### Band gap and ionisation energy across films that contain oxygen

Below are calculated values of the band gap and ionisation energy for 7 films that contain oxygen. The method throughout was PBE+D3, run in GPAW. The geometries used here come from an earlier relaxation with PBE.

```
crystal,crystal structure,film,band gap (eV),ionisation energy (eV)
BeO(100),P4_2/mnm,9.3 Å,5.7,6.87
Al2O3(0001),R-3c,8.7 Å,4.7,6.53
SiO2(100),rutile,12.7 Å,4.6,8.53
BAsO4(100),I-4,4.6 Å,2.7,6.03
Si2SeO3(001),–,"7 Å, Se at the surface",2.4,6.44
MgO(110),rock salt,6.0 Å,2.0,4.74
ZnBe3O4(010),Amm2,6.8 Å,0.5,4.31
```

Ionisation energy runs from 4.31 eV for ZnBe3O4(010) up to 8.53 eV for SiO2(100). On the whole, crystals with a larger band gap also have a higher ionisation energy. The tendency is not without exceptions. Compare BeO(100) and SiO2(100). Although BeO(100) has the larger band gap (5.7 eV, with 4.6 eV for SiO2(100)), its ionisation energy is lower, at 6.87 eV against 8.53 eV.